**Maximum gap near the Fermi level and maximum atomic spin moment for a set of point defects in crystals that contain manganese**

For 6 point defects in crystals that contain manganese, the maximum gap near the Fermi level and maximum atomic spin moment were calculated with PBEsol+U, using VASP, and are collected in the table that follows. All structures entered the calculations in the form obtained from an earlier relaxation with PBEsol.

| crystal | crystal structure | defect | max. gap near the Fermi level (eV) | max. spin moment of an atom (μB) |
|---|---|---|---|---|
| MnFeC2O6 | R-3 | Ga-doped, cell of 40 atoms | 1.558 | 4.7 |
| MnS | R-3m | Sb-doped, cell of 28 atoms | 1.490 | 4.5 |
| MnGeO3 | R-3 | Bi-doped, cell of 40 atoms | 1.592 | 4.6 |
| Mn2O3 | Ia-3 | Mn vacancy (site 1 of 2), cell of 39 atoms | 0.317 | 3.9 |
| Mn2SeS | R-3m | Se vacancy, cell of 27 atoms | 1.683 | 4.4 |
| Li2MnO3 | C2/m | Mn vacancy, cell of 35 atoms | 1.640 | 3.0 |

For these crystals, knowing the maximum gap near the Fermi level tells us little about the maximum atomic spin moment.